We calculate the lattice parameter a and density of 7 crystals with the zinc-blende structure with BLYP+D3(BJ), using the unnamed plane-wave code, and collect the results below.

| crystal | a (Å) | density (g/cm³) |
|---|---|---|
| HgTe | 6.5661 | 7.700 |
| InP | 5.9084 | 4.695 |
| CuI | 5.9782 | 5.920 |
| HgSe | 6.2012 | 7.786 |
| HgS | 5.9538 | 7.322 |
| CdTe | 6.5118 | 5.773 |
| BP | 4.5061 | 3.033 |

HgSe has the highest density in the table, at 7.786 g/cm³, and BP the lowest, at 3.033 g/cm³. Crystals with a higher density mostly have a larger lattice parameter a as well. Compare HgS and CdTe. The density of HgS is higher, 7.322 g/cm³ against 5.773 g/cm³, yet its lattice parameter a of 5.9538 Å is smaller than the 6.5118 Å of CdTe. Down the group, the density rises at some steps and falls at others: HgS 7.322 g/cm³, HgSe 7.786 g/cm³, HgTe 7.700 g/cm³. For the 3 crystals that contain mercury, the density averages 7.603 g/cm³. The rest average 4.855 g/cm³.